## Comparing band gap and ionisation energy across films with (110) faces

The table below lists the band gap and ionisation energy of 9 films with (110) faces, and every value in it was calculated with LAK in VASP 6.6.1. It is important to know that the atomic positions and cell shapes came from an earlier relaxation with PBEsol.

| crystal | crystal structure | film | band gap (eV) | ionisation energy (eV) |
|---|---|---|---|---|
| AlB2N3(110) | – | 8 Å, Al at the surface | 0.330 | 2.9 |
| MgV2O6(110) | C2/m | 9.8 Å | 2.848 | 7.8 |
| ScInN2(110) | P4/mmm | 9.1 Å | 0.639 | 3.9 |
| RbCl(110) | CsCl type | 11.0 Å | 5.130 | 5.9 |
| MgO(110) | rock salt | 13.4 Å | 2.565 | 4.9 |
| BeTe(110) | zinc blende | 9.9 Å | 2.114 | 5.4 |
| NaCl(110) | rock salt | 7.9 Å | 5.126 | 6.7 |
| Na2PS3(110) | C2/m | 11.1 Å | 3.515 | 5.3 |
| SiGe(110) | zinc blende | 15.7 Å, H-capped | 1.452 | 4.7 |

Reading down the column, we find that the ionisation energy is highest for MgV2O6(110), at 7.8 eV, and lowest for AlB2N3(110), at 2.9 eV. There is a clear trend between the ionisation energy and the band gap. On the whole, the crystals with a higher ionisation energy also show a larger band gap. An exception can be found in MgV2O6(110) and RbCl(110). With 7.8 eV, MgV2O6(110) has a higher ionisation energy than RbCl(110) with 5.9 eV, yet its band gap (2.848 eV) is smaller than the band gap of RbCl(110) (5.130 eV).